The table lists the electron affinity and surface energy of 10 films with (11-20) faces, calculated with LDA in Quantum ESPRESSO 7.5.

| crystal | crystal structure | film | electron affinity (eV) | surface energy (J/m²) |
|---|---|---|---|---|
| Al2SbAs(11-20) | R3m | 6.2 Å | 5.2 | 0.8 |
| Ga3SbAsP(11-20) | P3m1 | 6.0 Å | 5.1 | 0.7 |
| Al2Ga2InAs5(11-20) | R3m | 4.0 Å | 3.9 | 0.6 |
| AlGa2P3(11-20) | P3m1 | 5.7 Å | 5.4 | 1.1 |
| YCoO3(11-20) | R-3c | 5.3 Å | 5.1 | 1.5 |
| MgHgSe2(11-20) | P3m1 | 6.4 Å | 4.3 | 0.4 |
| Zn2AsBr(11-20) | R3m | 8.1 Å | 4.3 | 0.3 |
| Si2GeC(11-20) | P3m1 | 6.8 Å | 4.7 | 0.6 |
| AlInSbAs(11-20) | P3m1 | 6.4 Å | 4.8 | 0.5 |
| InAs(11-20) | wurtzite | 6.4 Å | 4.5 | 0.6 |

Among these crystals, the surface energy is highest for YCoO3(11-20) and lowest for Zn2AsBr(11-20), at 1.5 J/m² and 0.3 J/m² respectively. On the whole, the surface energy and the electron affinity rise together: where the surface energy is higher, the electron affinity is mostly larger too. The trend does not hold everywhere. Compared with AlInSbAs(11-20), Al2Ga2InAs5(11-20) has a higher surface energy (0.6 J/m² against 0.5 J/m²), but its electron affinity is smaller (3.9 eV against 4.8 eV).